The densities of states near the Fermi level of crystals that contain silver

For this report I calculated the densities of states near the Fermi level of 11 crystals that contain silver, using WC in SIESTA 5.4.2, and the results are gathered in the table below. The geometries come from an earlier relaxation with PBEsol. The mean atomic mass in the table is not a calculated result, as it follows directly from the chemical formula.

```
crystal     structure  DOS within 0.2 eV of the Fermi level (states/eV per atom)  mean atomic mass (u)
Al3Ag          I4/mmm                                                        0.3                 47.20
Ag2AuAsCl6      Fm-3m                                                        0.1                 70.03
Co3Ag           P-6m2                                                        1.0                 71.17
TiAl5AgW2        Fmm2                                                        0.7                 73.15
Ag4S3            R-3m                                                        0.6                 75.38
ScAg        CsCl type                                                        0.8                 76.41
Co2AgPd          P2/m                                                        1.2                 83.04
InCu2Ag         F-43m                                                        0.3                 87.45
MnAg2Sn       Heusler                                                        0.3                 97.35
In4Ag          I4_1/a                                                        0.4                113.43
AgAu2            Immm                                                        0.3                167.27
```

In this table there is no clear relationship between the density of states near the Fermi level and the mean atomic mass. The density of states near the Fermi level ranges from 0.1 states/eV per atom for Ag2AuAsCl6 up to 1.2 states/eV per atom for Co2AgPd.